# Crystals that contain oxygen and their calculated band gaps

For 11 crystals that contain oxygen, the band gaps were obtained from r2SCAN calculations in GPAW and are collected in the following table. The structures used here were obtained from a preceding relaxation with PBE. The mean atomic mass was obtained from the formula and not from the calculations.

```
crystal            band gap (eV)  mean atomic mass (u)
AlCuSn2O6 (R3)              0.00                    42
Cs2O (R-3m)                 0.79                    94
GaInO3 (R32)                1.96                    47
TiSnPb2O6 (Pmm2)            2.35                    68
PbSbAsO6 (P312)             2.42                    56
ZnBeO2 (P3m1)               2.68                    27
RbLiTa2O6 (Amm2)            2.95                    55
ZnAl4CdO8 (C2/m)            3.12                    30
YTaO4 (Cmmm)                3.13                    56
Sr2TiSnO6 (Fm-3m)           3.49                    44
BaSrHf2O6 (I-42m)           4.40                    68
```

The smallest band gap is obtained for AlCuSn2O6, with 0.00 eV, and the largest for BaSrHf2O6, with 4.40 eV. When the band gap is compared with the mean atomic mass, no clear pattern emerges.

Whether all of these crystals can actually be prepared is not shown by calculations of this type, and some of them exist only as theoretical structures.